# Mean nearest-neighbour distance and density of crystals of space group P-6m2 that contain carbon

Below are mean nearest-neighbour distance and density of 11 crystals of space group P-6m2 that contain carbon. None of the values is measured. They were computed in SevenNet with SevenNet-l3i5. Mean atomic mass comes from the chemical formula, not from the calculations.

```
crystal     mean nearest-neighbour distance (Å)  density (g/cm³)  mean atomic mass (u)
SiC                                      1.7736             2.96                  20.0
Al2CO                                    2.0046             3.19                  20.5
Ga2CO                                    2.0452             5.86                  41.9
TiMo2C3                                  2.1723             7.31                  46.0
Ca2Sc2As2C                               2.6065             3.42                  47.4
Nb3CN2                                   2.2571             7.77                  53.1
In2CO                                    2.2557             6.79                  64.4
TaMo2C3                                  2.2157            10.51                  68.1
Zr3Ta2C5                                 2.3255             8.93                  69.6
TaMoC2                                   2.2274            11.38                  75.2
ZrTa8AlC6                                2.2985            12.72                 102.4
```

The mean nearest-neighbour distance spans from 1.7736 Å for SiC to 2.6065 Å for Ca2Sc2As2C. Sorting by mean atomic mass roughly sorts by mean nearest-neighbour distance too. The crystals with a higher mean atomic mass mostly show a larger mean nearest-neighbour distance. Not every pair fits. For TaMoC2, the mean atomic mass is 75.2 u, higher than the 47.4 u of Ca2Sc2As2C. Its mean nearest-neighbour distance of 2.2274 Å is smaller than the 2.6065 Å of Ca2Sc2As2C. Take Al2CO 2.0046 Å, Ga2CO 2.0452 Å, In2CO 2.2557 Å. Only one element differs, each a row further down the same group. The mean nearest-neighbour distance grows at every step.